The table lists 8 point defects in crystals that contain phosphorus. For each, it gives the change in volume per atom and distance to the site's neighbours. The values were calculated with PET-OMat-S in UPET.

```
crystal      crystal structure                                           defect  change in volume (%)  mean distance to neighbours (Å)
Al2PN                      R3m                                         7.69% Ge                   0.0                            2.422
B6P                       R-3m                       Si-doped, cell of 28 atoms                   1.3                            1.948
NbP                     I4_1md                       Ti-doped, cell of 36 atoms                  -0.2                            2.535
AlGaIn2P4                 P3m1                       Pb-doped, cell of 32 atoms                   2.4                            2.681
Al2Ga3As2P3                 Cm                                         16.7% Hg                   2.0                            2.607
KMnP                    P4/nmm  25% Rb, −1.5% biaxial strain in the (001) plane                   2.4                            3.387
Ca2SnP2Cl2                  Pm                                         12.5% Si                   1.1                            2.457
InP                   wurtzite                                           25% Sb                   8.9                            2.801
```

Distance to the site's neighbours and change in volume per atom tended to rise together. A larger distance to the site's neighbours usually came with a larger change in volume per atom. The tendency failed for Ti-doped NbP and Si-doped B6P. Ti-doped NbP had a larger distance to the site's neighbours (2.535 Å against 1.948 Å). But its change in volume per atom of -0.2 % was smaller than the 1.3 % of Si-doped B6P. The change in volume per atom was largest for InP with 25% Sb (8.9 %) and smallest for Ti-doped NbP (-0.2 %).